## Calculated effective hole mass and minimum direct gap for crystals that contain selenium

The table below lists effective hole mass and minimum direct gap for 6 crystals that contain selenium, calculated with PBEsol in Elk 10.4.9. The calculations used structures previously relaxed with PBE. Mean atomic mass is taken from the formula and is not an output of the calculations.

| crystal | hole mass (mₑ) | mean atomic mass (u) | minimum direct gap (eV) |
|---|---|---|---|
| CdSe (wurtzite) | 0.147 | 95.69 | 0.4 |
| ScSnSe2I (I-4m2) | 0.316 | 89.70 | 0.7 |
| MgPbSeS (R3m) | 0.284 | 85.63 | 1.0 |
| CeSeO (half-Heusler) | 1.249 | 78.36 | 1.0 |
| CaSe (rock salt) | 0.390 | 59.52 | 2.9 |
| Y2SeO2 (P-3m1) | 0.642 | 57.76 | 2.3 |

The table shows a tendency for minimum direct gap to be smaller where mean atomic mass is higher. The tendency does not hold for CaSe and Y2SeO2. With mean atomic mass values of 59.52 u and 57.76 u, the minimum direct gap of CaSe is larger: 2.9 eV against 2.3 eV. Minimum direct gap is largest for CaSe (2.9 eV) and smallest for CdSe (0.4 eV).